Listed below are 8 crystals of three elements together with their minimum direct gaps, as calculated with PW91 in SIESTA. All structures were first relaxed with PBEsol and then used as they were. The mean atomic mass is not a result of the calculations. It follows directly from the chemical formula.

```
crystal   structure  mean atomic mass (u)  minimum direct gap (eV)
HfMoO5           Pm                  50.6                    0.772
GaIn2P3        Imm2                  65.4                    0.987
Ga2CdTe4        I-4                 108.9                    1.199
B2PN            R3m                  16.7                    1.500
MgZnO2         C2/m                  30.4                    2.526
Li3PS4        I-42m                  22.5                    2.917
ZrHfO4         P2_1                  55.6                    4.156
ZrHf3O8          Cm                  62.9                    4.426
```

The minimum direct gap spans a range from 0.772 eV for HfMoO5 to 4.426 eV for ZrHf3O8. The mean atomic mass does not follow the minimum direct gap in any recognisable way across this set. A useful split is between the 4 crystals that contain oxygen and the others. The mean minimum direct gap is 2.970 eV for the former and 1.651 eV for the latter.